# Survey of volume per atom, band gap and effective electron mass in crystals that contain magnesium

For this screening we calculated the volume per atom, band gap and effective electron mass of 6 crystals that contain magnesium using PBE+D3(BJ)+U as implemented in VASP 6.6.1, and the results are collected in the table. Unlike the other columns, the mean atomic mass is taken straight from the formula.

```
crystal               volume per atom (Å³)  band gap (eV)  electron mass (mₑ)  mean atomic mass (u)
Mg2Zn3CdSe3S3 (P31m)                  22.6           1.53                0.18                 57.52
MgZn3Cd2Se3S3 (P31m)                  23.0           1.13                0.15                 64.86
MgZn3Cd2Se6 (P31m)                    24.9           1.24                0.12                 76.59
MgZn2CdS4 (P3m1)                      21.1           1.90                0.20                 49.46
Mg2Zn3CdSe6 (P31m)                    24.4           1.61                0.14                 69.25
RbMg2AsS (I-4m2)                      29.9           0.92                0.17                 48.21
```

The effective electron mass spans from 0.12 mₑ for MgZn3Cd2Se6 up to 0.20 mₑ for MgZn2CdS4. The mean atomic mass and the effective electron mass pull in opposite directions. A higher mean atomic mass usually means a smaller effective electron mass. Compare Mg2Zn3CdSe3S3 with RbMg2AsS: the mean atomic mass is higher for Mg2Zn3CdSe3S3 (57.52 u against 48.21 u), while the effective electron mass is larger (0.18 mₑ against 0.17 mₑ).